**Point defects in crystals that contain tantalum: maximum atomic spin moment and defect formation energy**

We calculate the maximum atomic spin moment and defect formation energy of 6 point defects in crystals that contain tantalum with PBEsol, using VASP 6.6.1, and collect the values in the table below.

| crystal | crystal structure | defect | max. spin moment of an atom (μB) | defect formation energy (eV) |
|---|---|---|---|---|
| Na2TaNbO6 | R-3 | Na-on-Nb antisite, cell of 40 atoms | 0.37 | 13.73 |
| Li2TaNbO6 | R3 | Li-on-Ta antisite, cell of 40 atoms | 0.78 | 12.99 |
| NaLiTaNbO6 | R3 | Ta vacancy, cell of 39 atoms | 0.82 | 17.13 |
| TaCoW2 | F-43m | Ta vacancy, cell of 31 atoms | 1.15 | 2.84 |
| TaNbV2O8 | Cmm2 | O vacancy (site 1 of 4), cell of 23 atoms | 1.96 | 5.75 |
| KLaTaFeO6 | P4mm | O vacancy (site 2 of 4), cell of 29 atoms | 3.62 | 4.45 |

The maximum atomic spin moment and the defect formation energy largely run against each other: a larger maximum atomic spin moment usually comes with a lower defect formation energy. The tendency does not hold for the Ta vacancy in NaLiTaNbO6 and the Na-on-Nb antisite in Na2TaNbO6. With 0.82 μB against 0.37 μB, the Ta vacancy in NaLiTaNbO6 has the larger maximum atomic spin moment, yet its defect formation energy is higher: 17.13 eV against 13.73 eV. The Ta vacancy in NaLiTaNbO6 has the highest defect formation energy in the table, 17.13 eV, and the Ta vacancy in TaCoW2 has the lowest, 2.84 eV. All defects here carry no charge. Their energies assume exchange of atoms with the pure elements.